**Calculated mean nearest-neighbour distance and density of crystals of four elements**

Using ABINIT 10.8.3 with PBE, I obtained mean nearest-neighbour distance and density for 10 crystals of four elements. These are listed in the table. The mean atomic mass is not a result of the calculations. It follows directly from the formula.

| crystal | mean atomic mass (u) | mean nearest-neighbour distance (Å) | density (g/cm³) |
|---|---|---|---|
| TiPbSO2 (P4/mmm) | 64 | 2.25 | 6.75 |
| SrTi2PbO6 (P4/mmm) | 49 | 2.13 | 6.56 |
| Sr2YSbO6 (Fm-3m) | 48 | 2.21 | 5.45 |
| Li2GeTeO6 (R3) | 31 | 1.93 | 5.26 |
| GeSnSeS (P4/mmm) | 76 | 2.87 | 5.20 |
| BaCaZr2O6 (Amm2) | 46 | 2.16 | 5.13 |
| BaCaRe2H18 (P-3m1) | 26 | 1.78 | 4.57 |
| RbLi6BiO6 (R-3m) | 31 | 2.08 | 4.55 |
| MgCdC2O6 (R-3) | 26 | 1.48 | 3.98 |
| LiZr2PO6 (P4/mmm) | 32 | 2.20 | 3.82 |

I find the largest mean nearest-neighbour distance for GeSnSeS (2.87 Å) and the smallest for MgCdC2O6 (1.48 Å). As a rule, the mean atomic mass is higher where the mean nearest-neighbour distance is larger, though not in every case. This does not hold for LiZr2PO6 and SrTi2PbO6. Although LiZr2PO6 has the larger mean nearest-neighbour distance (2.20 Å against 2.13 Å), its mean atomic mass of 32 u is lower than that of SrTi2PbO6, 49 u.